# Calculated work function, density of states near the Fermi level and surface energy of films with (11-20) faces

Calculated values of work function, density of states near the Fermi level and surface energy for 13 films with (11-20) faces are collected in the table. The calculations used PBE in CP2K.

```
crystal         crystal structure    film  work function (eV)  DOS within 0.2 eV of the Fermi level (states/eV per atom)  surface energy (J/m²)
TiVC2(11-20)                 R-3m   7.5 Å                4.14                                                      0.359                    3.2
ZrTaCN(11-20)                 R3m   8.0 Å                3.42                                                      0.384                    2.9
WSiC2(11-20)                  R3m   4.7 Å                4.60                                                      0.454                    1.9
WN(11-20)                 WC type   8.5 Å                4.52                                                      0.527                    1.7
ZrNbN2(11-20)               P-6m2   6.1 Å                3.68                                                      0.545                    2.3
HfMoN2(11-20)               P-6m2   9.1 Å                2.79                                                      0.548                    1.4
MoP(11-20)              NiAs type  12.9 Å                4.67                                                      0.578                    1.7
NiAuSn2(11-20)              P-3m1   6.3 Å                4.31                                                      0.591                    0.8
TaNb2P3(11-20)              P-6m2   6.7 Å                4.21                                                      0.633                    2.4
Hf3N2(11-20)                  R3m   4.8 Å                3.36                                                      0.760                    2.3
Ti2BrN(11-20)               P-6m2   6.2 Å                3.48                                                      0.904                    0.4
Mo2C(11-20)                 P-3m1   4.6 Å                4.01                                                      0.927                    3.0
IrRu(11-20)                  R-3m   8.1 Å                4.52                                                      1.318                    3.0
```

Here, knowing the surface energy of a crystal says little about its density of states near the Fermi level. A mean surface energy of 2.8 J/m² belongs to the 4 crystals that contain carbon. For the remaining crystals it is 1.8 J/m².